On the density and shear modulus of crystals that contain arsenic

Here we turn to 11 crystals that contain arsenic. Their density and shear modulus, as listed in the table, come from calculations with PET-OMat-S performed in UPET.

```json
[
  {"crystal": "In4SbAs2P (Cmmm)", "density (g/cm³)": 6.493, "shear modulus (GPa)": 19},
  {"crystal": "Al2Ga3In3As8 (Pm)", "density (g/cm³)": 4.854, "shear modulus (GPa)": 32},
  {"crystal": "AlGa4As5 (Cm)", "density (g/cm³)": 4.755, "shear modulus (GPa)": 39},
  {"crystal": "Ga3InAs2N2 (P3m1)", "density (g/cm³)": 5.680, "shear modulus (GPa)": 22},
  {"crystal": "AlInAuAs3 (Cm)", "density (g/cm³)": 6.001, "shear modulus (GPa)": 8},
  {"crystal": "In2WMoAs2 (C2/m)", "density (g/cm³)": 9.994, "shear modulus (GPa)": 50},
  {"crystal": "AlIn5As3P3 (Cm)", "density (g/cm³)": 4.721, "shear modulus (GPa)": 30},
  {"crystal": "Ca6Ag6As5P (P-6)", "density (g/cm³)": 5.527, "shear modulus (GPa)": 36},
  {"crystal": "In4Sb3As (P-43m)", "density (g/cm³)": 5.372, "shear modulus (GPa)": 19},
  {"crystal": "Cu3AsSeS3 (R3m)", "density (g/cm³)": 4.693, "shear modulus (GPa)": 23},
  {"crystal": "Al2InB3Sb5As (P1)", "density (g/cm³)": 5.119, "shear modulus (GPa)": 36}
]
```

No crystal in the table exceeds In2WMoAs2 in density (9.994 g/cm³), and none falls below Cu3AsSeS3 (4.693 g/cm³). Across these crystals, shear modulus and density appear to vary independently of one another.